# Work function and density of states near the Fermi level of films with (100) faces

All work function and density of states near the Fermi level values in the following table come from optPBE-vdW calculations in VASP 6.6.1. The table covers 8 films with (100) faces. For the structures themselves I relied on a prior relaxation with r2SCAN.

```
crystal        crystal structure   film  work function (eV)  DOS within 0.2 eV of the Fermi level (states/eV per atom)
GaNi7P2(100)              I4/mmm  5.4 Å               4.813                                                       0.61
BaPt4Si4(100)               I4/m  8.4 Å               4.357                                                       0.35
LaTiO3(100)                 Pnma  8.4 Å               3.023                                                       0.53
BaAg2Ge2(100)             I4/mmm  6.8 Å               3.841                                                       0.45
Nb5W2(100)                I4/mmm  6.4 Å               3.991                                                       1.21
Ba2Cu3O5(100)               Cmmm  4.0 Å               4.183                                                       0.57
WMo8(100)                 I4/mmm  9.4 Å               4.109                                                       0.97
Sc5GeTe4(100)               I4/m  9.1 Å               3.523                                                       0.69
```

The largest work function in the table belongs to GaNi7P2(100) (4.813 eV), the smallest to LaTiO3(100) (3.023 eV). Among these crystals, knowing the work function tells me little about the density of states near the Fermi level.